## Volume per atom, band gap and density of crystals of space group Cmmm

For 6 crystals of space group Cmmm, the table gives the volume per atom, band gap and density as obtained from MS1 calculations carried out with VASP 6.6.1.

```
crystal  volume per atom (Å³)  band gap (eV)  density (g/cm³)
TaAl                   16.417           0.00           10.515
AlMo                   15.147           0.00            6.739
NbAl                   16.661           0.00            5.974
Sc3InN4                11.868           1.29            5.347
Sc3GaN4                11.152           1.04            4.851
Sc3AlN4                10.827           0.77            4.177
```

Only one element differs between the members of the series Sc3AlN4 0.77 eV, Sc3GaN4 1.04 eV, Sc3InN4 1.29 eV, moving down a group, and the band gap increases throughout. If the crystals are compared in pairs, the one with the larger volume per atom mostly has the smaller band gap.

The trend does not hold for Sc3InN4 and Sc3AlN4. With 11.868 Å³, Sc3InN4 has the larger volume per atom (against 10.827 Å³ for Sc3AlN4), but its band gap is larger: 1.29 eV against 0.77 eV. The mean band gap is 1.03 eV for the 3 crystals that contain scandium and 0.00 eV for all other crystals in the table.